The formation energy and minimum direct gap of 18 crystals that contain nitrogen are given in the table. All of them were obtained from calculations with LDA in GPAW 26.7.0.

| crystal | formation energy (eV/atom) | minimum direct gap (eV) |
|---|---|---|
| La2ZrS2N2 (P-6m2) | −1.598 | 0.170 |
| B3PN2 (Imm2) | −0.745 | 0.494 |
| GaInN2 (I-42d) | −0.424 | 0.572 |
| Hf2GeN4 (R3m) | −1.274 | 0.716 |
| Y2ScAlN4 (P-42m) | −1.635 | 0.883 |
| Al3InP3N (Pmm2) | −0.565 | 0.912 |
| Au4BrN (P-43m) | 0.580 | 1.022 |
| Sc2BrNF2 (P-6m2) | −2.837 | 1.910 |
| GaN (NiAs type) | −0.215 | 1.921 |
| Li4IN (R-3m) | −0.834 | 2.075 |
| CuCSN (P6_3mc) | 0.103 | 2.247 |
| ZnSiN2 (R-3m) | −0.671 | 2.838 |
| Zn4Si3GeN8 (P-4) | −0.932 | 3.168 |
| Al3GaB2N6 (P3m1) | −1.145 | 3.640 |
| Al3BN4 (P3m1) | −1.406 | 4.620 |
| Si2N2O (Cmc2_1) | −1.914 | 4.985 |
| BN (NiAs type) | 0.171 | 5.433 |
| BN (wurtzite) | −1.554 | 8.295 |

Knowing the formation energy of a crystal here tells you little about its minimum direct gap. Of the crystals in the table, Au4BrN has the highest formation energy (0.580 eV/atom) and Sc2BrNF2 the lowest formation energy (−2.837 eV/atom).